### Crystals of space group R3m that contain selenium: formation energy, band gap and lattice parameter c

Each row of the table is one of 6 crystals of space group R3m that contain selenium. The columns give the formation energy, band gap and lattice parameter c. These are results of r2SCAN+SOC calculations in the unnamed code.

<table>
<tr><th>crystal</th><th>formation energy (eV/atom)</th><th>band gap (eV)</th><th>c (Å)</th></tr>
<tr><td>ZnAlSeN</td><td>−0.714</td><td>0.000</td><td>18.2910</td></tr>
<tr><td>ZnAlSbSe</td><td>−0.526</td><td>0.398</td><td>20.3751</td></tr>
<tr><td>Sn4TeSeS6</td><td>−0.432</td><td>0.438</td><td>18.0291</td></tr>
<tr><td>ZnPbSeS</td><td>−0.576</td><td>0.988</td><td>23.9628</td></tr>
<tr><td>ZnCdSeS</td><td>−0.840</td><td>1.556</td><td>20.0267</td></tr>
<tr><td>ZnAlPSe</td><td>−0.788</td><td>2.412</td><td>19.3357</td></tr>
</table>

The largest lattice parameter c in the table belongs to ZnPbSeS, at 23.9628 Å. The smallest belongs to Sn4TeSeS6, at 18.0291 Å. Sort the crystals by band gap. The lattice parameter c then follows no clear trend.